## Computed formation energy and lattice parameter a across crystals of space group Fm-3m that contain chlorine

Here we present formation energy and lattice parameter a for 6 crystals of space group Fm-3m that contain chlorine, all calculated with WC in SIESTA.

```json
[
  {"crystal": "Cs3GaCl6", "formation energy (eV/atom)": -1.9495, "a (Å)": 10.978},
  {"crystal": "K3GaCl6", "formation energy (eV/atom)": -1.8575, "a (Å)": 10.461},
  {"crystal": "Rb2PtCl6", "formation energy (eV/atom)": -1.4503, "a (Å)": 9.858},
  {"crystal": "K2PtCl6", "formation energy (eV/atom)": -1.4115, "a (Å)": 9.701},
  {"crystal": "Li2PtCl6", "formation energy (eV/atom)": -1.0736, "a (Å)": 9.363},
  {"crystal": "Ag2PtCl6", "formation energy (eV/atom)": -0.4126, "a (Å)": 9.249}
]
```

At the two ends of the lattice parameter a range sit Cs3GaCl6, with 10.978 Å, and Ag2PtCl6, with 9.249 Å. In this table the formation energy and the lattice parameter a put the crystals in exactly opposite order.